The table below lists the maximum gap near the Fermi level and change in volume per atom of 13 point defects in crystals that contain selenium. All values were calculated with GFN1-xTB in tblite 0.8.0.

| crystal | crystal structure | defect | max. gap near the Fermi level (eV) | change in volume (%) |
|---|---|---|---|---|
| W4Se5S3 | P3m1 | Mo-doped, cell of 36 atoms | 1.2 | 0.198 |
| WMo3Se5S3 | P3m1 | 6.67% As | 0.8 | −1.864 |
| WMoSe4 | P-6m2 | I-doped, cell of 24 atoms | 0.8 | 2.690 |
| MoSeS | P6_3mc | Sb-doped, cell of 24 atoms | 0.7 | −1.920 |
| WMoSe2S2 | P3m1 | Cr-doped, cell of 24 atoms | 0.7 | −1.820 |
| MoSe2 | P6_3/mmc | I-doped, cell of 24 atoms | 0.6 | 3.917 |
| W2Se3S | Pmn2_1 | 8.33% Sb | 0.6 | −1.704 |
| WSeS | P-6m2 | V-doped, cell of 24 atoms | 0.5 | −2.133 |
| W2SeS3 | P-3m1 | 4.17% As | 0.5 | −1.082 |
| Mo3SeS5 | Cm | 10% Cl | 0.4 | 3.339 |
| WMoSe3S | Pmn2_1 | 16.7% P | 0.3 | −2.601 |
| ZrSeS | Imma | Te-doped, cell of 24 atoms | 0.2 | 0.373 |
| ZrSe2 | Pca2_1 | Y-doped, cell of 24 atoms | 0.2 | 0.573 |

Ordering the crystals by change in volume per atom did not bring their maximum gap near the Fermi level into any evident pattern. For the rest of the table the mean maximum gap near the Fermi level was 0.4 eV, whereas for the 8 crystals that contain tungsten it was 0.7 eV.